Listed below are 8 crystals of space group P-62m that contain titanium. For each, the phonon-limited resistivity at 300 K and lattice parameter a were calculated with r2SCAN, using the unnamed code.

| crystal | resistivity from phonons at 300 K (μΩ cm) | a (Å) |
|---|---|---|
| TiIrSi | 149 | 6.2737 |
| TiTaSi | 94 | 6.7671 |
| ScTi5 | 59 | 5.2048 |
| Ti6Si2Ge | 41 | 6.8988 |
| ZrTiGe | 39 | 7.0950 |
| Ti2Ge | 36 | 6.9287 |
| ZrTiSi | 36 | 7.0263 |
| HfTiSi | 28 | 6.9785 |

The lattice parameter a and the phonon-limited resistivity at 300 K tend to move in opposite directions. Where the lattice parameter a is larger, the phonon-limited resistivity at 300 K is mostly lower. ZrTiGe and HfTiSi form an exception. The lattice parameter a of ZrTiGe is 7.0950 Å, against 6.9785 Å for HfTiSi. The phonon-limited resistivity at 300 K of ZrTiGe is 39 μΩ cm, which is higher than the 28 μΩ cm of HfTiSi. Among these crystals, the lattice parameter a is largest for ZrTiGe (7.0950 Å). It is smallest for ScTi5 (5.2048 Å).